### Crystals of space group P6_3/m: formation energy, mean nearest-neighbour distance and density

The formation energy, mean nearest-neighbour distance and density shown for the following 14 crystals of space group P6_3/m were obtained by calculation, with PBEsol as the method and VASP 6.6.1 as the code.

```json
[
  {"crystal": "Mn3TlTe3", "formation energy (eV/atom)": -0.179, "mean nearest-neighbour distance (Å)": 2.6301, "density (g/cm³)": 8.160},
  {"crystal": "V3Te4", "formation energy (eV/atom)": -0.322, "mean nearest-neighbour distance (Å)": 2.6433, "density (g/cm³)": 7.059},
  {"crystal": "Sn3N4", "formation energy (eV/atom)": 0.185, "mean nearest-neighbour distance (Å)": 2.0295, "density (g/cm³)": 5.899},
  {"crystal": "Ge3Sb4", "formation energy (eV/atom)": 0.275, "mean nearest-neighbour distance (Å)": 2.7070, "density (g/cm³)": 5.136},
  {"crystal": "Sr3InN3", "formation energy (eV/atom)": -0.551, "mean nearest-neighbour distance (Å)": 2.3185, "density (g/cm³)": 4.981},
  {"crystal": "LuCl3", "formation energy (eV/atom)": -2.231, "mean nearest-neighbour distance (Å)": 2.6403, "density (g/cm³)": 4.926},
  {"crystal": "Sr3GaN3", "formation energy (eV/atom)": -0.758, "mean nearest-neighbour distance (Å)": 2.1759, "density (g/cm³)": 4.732},
  {"crystal": "Ge3As4", "formation energy (eV/atom)": 0.220, "mean nearest-neighbour distance (Å)": 2.4736, "density (g/cm³)": 4.660},
  {"crystal": "Si3Sb4", "formation energy (eV/atom)": 0.397, "mean nearest-neighbour distance (Å)": 2.6245, "density (g/cm³)": 4.311},
  {"crystal": "Sr3AlN3", "formation energy (eV/atom)": -0.907, "mean nearest-neighbour distance (Å)": 2.1420, "density (g/cm³)": 4.184},
  {"crystal": "Si3As4", "formation energy (eV/atom)": 0.211, "mean nearest-neighbour distance (Å)": 2.3816, "density (g/cm³)": 3.706},
  {"crystal": "YCl3", "formation energy (eV/atom)": -2.350, "mean nearest-neighbour distance (Å)": 2.7503, "density (g/cm³)": 3.524},
  {"crystal": "Mg3Ge", "formation energy (eV/atom)": -0.093, "mean nearest-neighbour distance (Å)": 2.7870, "density (g/cm³)": 2.967},
  {"crystal": "ScCl3", "formation energy (eV/atom)": -2.112, "mean nearest-neighbour distance (Å)": 2.4964, "density (g/cm³)": 2.306}
]
```

In this table, the mean nearest-neighbour distance and the density show no clear relation to each other.